Computed values of Young's modulus, c-axis lattice thermal conductivity at 300 K and density for crystals that contain calcium

The following table contains Young's modulus, c-axis lattice thermal conductivity at 300 K and density for 6 crystals that contain calcium. The values were calculated with Quantum ESPRESSO at the PBEsol level.

| crystal | Young's modulus (GPa) | c-axis lattice thermal conductivity at 300 K (W/(m K)) | density (g/cm³) |
|---|---|---|---|
| CaLi2SiO4 (I-42m) | 141 | 5.2 | 3.0 |
| CaZn2P2 (P-3m1) | 120 | 4.9 | 4.2 |
| CaSb2O6 (P-31m) | 135 | 4.9 | 5.2 |
| CaSiO3 (R-3c) | 91 | 4.8 | 2.8 |
| CaZnC2O6 (R-3) | 107 | 3.4 | 3.5 |
| CaCO3 (R-3c) | 86 | 3.0 | 2.7 |

The highest Young's modulus in the table is found for CaLi2SiO4 (141 GPa), the lowest for CaCO3 (86 GPa). The Young's modulus is mostly higher where the c-axis lattice thermal conductivity at 300 K is higher. Against this trend, the Young's modulus of CaSiO3 (91 GPa) is lower than that of CaZnC2O6 (107 GPa), even though the c-axis lattice thermal conductivity at 300 K of CaSiO3 (4.8 W/(m K)) is higher than that of CaZnC2O6 (3.4 W/(m K)).